## Calculated effective hole mass, band gap and effective electron mass of crystals of four elements

Calculated values of effective hole mass, band gap and effective electron mass for 10 crystals of four elements follow. Method: LDA. Program: SIESTA. The crystal structures were relaxed beforehand with r2SCAN. Mean atomic mass: from the formula, not computed.

\begin{tabular}{lrrrr}
\hline
crystal & hole mass (mₑ) & band gap (eV) & mean atomic mass (u) & electron mass (mₑ) \\
\hline
Sc2AlInO6 (Cm) & 2.916 & 3.37 & 33 & 0.484 \\
Al2GaInO6 (Cm) & 4.600 & 2.08 & 33 & 0.293 \\
TaNbH2O6 (R-3) & 0.753 & 2.02 & 37 & 0.525 \\
Li2TaNbO6 (R-3) & 1.649 & 2.72 & 38 & 0.593 \\
LiSn2BiO6 (R3) & 1.686 & 1.92 & 55 & 0.946 \\
TaNbAg2O6 (R-3) & 1.750 & 1.40 & 59 & 0.422 \\
Ga4In4AsP7 (Pm) & 0.131 & 0.77 & 64 & 0.057 \\
ZnCd2WN4 (Pc) & 1.292 & 1.54 & 66 & 0.786 \\
ZnCd5W2N8 (P1) & 1.286 & 1.36 & 69 & 0.780 \\
Ge4SnTe2Se3 (I4mm) & 0.153 & 0.35 & 90 & 0.167 \\
\hline
\end{tabular}

Where the effective hole mass is larger, the band gap is usually larger too. One case against the trend: for TaNbAg2O6 the effective hole mass is 1.750 mₑ and the band gap is 1.40 eV, for TaNbH2O6 the effective hole mass is 0.753 mₑ and the band gap is 2.02 eV. The larger effective hole mass here comes with the smaller band gap. Ga4In4AsP7 sits at the bottom in effective hole mass with 0.131 mₑ. Al2GaInO6 sits at the top with 4.600 mₑ. Of the listed crystals, 6 contain oxygen. Their mean effective hole mass is 2.226 mₑ, against 0.716 mₑ for the remainder.